Band gaps of crystals that contain copper

Calculated values of the band gaps for 11 crystals that contain copper are collected in the table. The calculations used PBE+D4 in CP2K. The crystal structures were relaxed beforehand with PBEsol, a different method from the one used for these values. The mean atomic mass follows from the chemical formula alone and did not need any calculation. Keep in mind that some of these crystals exist only on paper. Whether each of them can be made is not something these calculations tell us.

| crystal | structure | band gap (eV) | mean atomic mass (u) |
|---|---|---|---|
| LiCuAsCl | Pmmn | 0.00 | 45.21 |
| Ba2Cu2SbP | P-6m2 | 0.00 | 92.41 |
| Rb6CuAuO2 | P-6m2 | 1.02 | 80.53 |
| AlGaCu2O4 | P312 | 1.40 | 35.97 |
| AlGaCu | half-Heusler | 0.00 | 53.42 |
| AlCuTe2 | I-42d | 1.22 | 86.43 |
| BaCu2S2 | I4/mmm | 0.33 | 65.71 |
| SrGaCu2 | R-3m | 0.00 | 71.11 |
| CsCuCl3 | C222_1 | 0.37 | 60.56 |
| CsCuI3 | C222_1 | 0.18 | 115.43 |
| NaCuCl2 | Amm2 | 0.57 | 39.36 |

For these crystals, the band gap does not follow the mean atomic mass in any clear way. A mean band gap of 0.87 eV is found for the 3 crystals that contain aluminium, and one of 0.31 eV for the others.